For 12 crystals of space group P6/mmm, the density and volume per atom were calculated with SevenNet-0, using SevenNet, and are collected in the following table. The column with the mean atomic mass is given by the formula alone and is not a calculated result.

| crystal | density (g/cm³) | volume per atom (Å³) | mean atomic mass (u) |
|---|---|---|---|
| YNi4B | 7.4 | 12.445 | 55.7 |
| ScNi5 | 7.3 | 12.800 | 56.4 |
| HfCo6Ge6 | 9.3 | 13.266 | 74.5 |
| ZrCo6Ge6 | 8.4 | 13.326 | 67.7 |
| WSi2 | 9.4 | 14.193 | 80.0 |
| LaNi5 | 8.4 | 14.207 | 72.1 |
| LaIr5 | 16.7 | 18.185 | 183.3 |
| DyGa2 | 7.9 | 21.060 | 100.6 |
| CaZn2 | 4.3 | 21.946 | 56.9 |
| SrAu5 | 13.4 | 22.083 | 178.7 |
| CeGa2 | 6.9 | 22.459 | 93.2 |
| RbAu5 | 12.8 | 23.146 | 178.4 |

The volume per atom ranges from 12.445 Å³ for YNi4B to 23.146 Å³ for RbAu5. The mean atomic mass and the volume per atom broadly rise together: the crystals with a higher mean atomic mass mostly have a larger volume per atom.

An exception is seen with WSi2 and CaZn2: WSi2 has the higher mean atomic mass (80.0 u against 56.9 u), yet its volume per atom (14.193 Å³) is smaller than that of CaZn2 (21.946 Å³). Likewise, LaIr5 does not follow the tendency when set beside CeGa2. At 183.3 u, its mean atomic mass is higher than the 93.2 u of CeGa2, while its volume per atom (18.185 Å³) is smaller than that of CeGa2 (22.459 Å³). Although their mean atomic masses are nearly the same, 56.4 u for ScNi5 and 56.9 u for CaZn2, the two differ clearly in volume per atom: 12.800 Å³ for ScNi5, 21.946 Å³ for CaZn2. For the 3 crystals that contain nickel, the mean volume per atom is 13.151 Å³. For the remaining ones, it is 18.852 Å³.